What follows is a table of band gap and mean nearest-neighbour distance for 9 crystals that contain yttrium, computed with VASP at the revTPSS level.

| crystal | structure | band gap (eV) | mean nearest-neighbour distance (Å) |
|---|---|---|---|
| YSb2 | P6/mmm | 0.0 | 3.121 |
| Y2PS | P4/mmm | 0.0 | 2.788 |
| YS | rock salt | 0.0 | 2.756 |
| YOs2Si2 | I4/mmm | 0.0 | 2.538 |
| YNi2Ge2 | I4/mmm | 0.0 | 2.484 |
| YBi2ClO4 | P4/mmm | 1.4 | 2.393 |
| YInN2 | R-3m | 1.5 | 2.389 |
| YInN2 | P-3m1 | 0.8 | 2.388 |
| LuYAl2O6 | Fm-3m | 3.0 | 1.989 |

The band gaps and mean nearest-neighbour distances in the table broadly move in opposite directions, so that a crystal with a larger band gap usually has a smaller mean nearest-neighbour distance. One departure from this trend is YBi2ClO4: its band gap of 1.4 eV is larger than that of YInN2 (P-3m1) (0.8 eV), yet its mean nearest-neighbour distance, 2.393 Å, is larger than the 2.388 Å of YInN2 (P-3m1).